Table of density and volume per atom for crystals of space group P3m1

For 16 crystals of space group P3m1, the table gives density and volume per atom as calculated with LDA in VASP 6.6.1. Unlike the other columns, the mean atomic mass comes from the formula alone.

| crystal | density (g/cm³) | mean atomic mass (u) | volume per atom (Å³) |
|---|---|---|---|
| AlGa5N6 | 5.80 | 38.30 | 11.0 |
| YScO3 | 5.14 | 36.37 | 11.8 |
| Zn2AsBr | 5.00 | 71.40 | 23.7 |
| AlMoN2 | 5.77 | 37.74 | 10.9 |
| TaVCN | 10.99 | 64.48 | 9.7 |
| Co2NiSn2 | 9.45 | 82.80 | 14.6 |
| YAlN2 | 4.33 | 35.98 | 13.8 |
| Co2NiGe2 | 8.79 | 64.36 | 12.2 |
| VMoN2 | 8.08 | 43.73 | 9.0 |
| ZrHfTiN3 | 9.34 | 59.93 | 10.7 |
| TiAl2Ag | 5.53 | 52.43 | 15.8 |
| YScN2 | 4.54 | 40.47 | 14.8 |
| Si3Sn2C | 4.45 | 55.61 | 20.8 |
| Hf2TiNb3N6 | 10.20 | 63.97 | 10.4 |
| TaNbCN | 11.43 | 74.97 | 10.9 |
| AlGa2P3 | 3.62 | 43.23 | 19.8 |

Of all entries, Zn2AsBr has the largest volume per atom (23.7 Å³) and VMoN2 the smallest (9.0 Å³). In most cases, the crystals with the larger volume per atom have the lower density. Co2NiSn2 and AlMoN2 run against this: Co2NiSn2 has the larger volume per atom (14.6 Å³ against 10.9 Å³), yet its density is higher (9.45 g/cm³ against 5.77 g/cm³). Density equals mean atomic mass divided by volume per atom. For Co2NiSn2 the volume per atom is larger than for AlMoN2, but the mean atomic mass is larger still (82.80 u against 37.74 u), so Co2NiSn2 is denser. The tendency also fails for TaNbCN and VMoN2: with 10.9 Å³ against 9.0 Å³, TaNbCN has a larger volume per atom, while its density of 11.43 g/cm³ is higher than VMoN2's 8.08 g/cm³. With heavier atoms on average (74.97 u against 43.73 u), TaNbCN ends up denser than VMoN2, even though each of its atoms occupies more volume. For the 9 crystals that contain nitrogen, the mean volume per atom is 11.2 Å³. For the rest it is 17.0 Å³.